**The volume per atom and minimum direct gap of crystals that contain silicon as calculated**

The volume per atom and minimum direct gap shown in the table for 15 crystals that contain silicon are not measured but computed, using PBEsol as implemented in GPAW.

```
crystal          volume per atom (Å³)  minimum direct gap (eV)
SiC3 (R3m)                       8.06                      2.9
HfSi5N8 (I-4)                   10.56                      3.4
Si9C (I-4)                      17.63                      1.0
Si3Ge (P-3m1)                   20.74                      0.6
Si2GeSn (P31m)                  23.95                      0.3
Zn4SiSn3P8 (C2)                 21.37                      1.1
Ca3SiS (P3m1)                   27.44                      0.8
MgSiN2 (I-42d)                  10.67                      3.6
MgSiO3 (Cmcm)                    8.25                      4.9
SiSn (C2/m)                     26.86                      0.3
Si2GeSnO8 (C2)                  15.21                      3.4
SiGe5C6 (P31m)                  12.06                      0.5
TiSi2N4 (R3m)                    9.21                      1.6
SiO2 (fluorite)                  7.89                      1.9
ZrSiN2F2 (Fdd2)                 11.86                      3.0
```

Crystals with a larger volume per atom tend to have a smaller minimum direct gap, although this is a tendency rather than a strict rule. Compare MgSiN2 with SiO2: MgSiN2 has the larger volume per atom, 10.67 Å³ against 7.89 Å³, while its minimum direct gap of 3.6 eV is larger than the 1.9 eV of SiO2. A mean minimum direct gap of 3.4 eV is found for the 3 crystals that contain oxygen, against 1.6 eV for all the rest.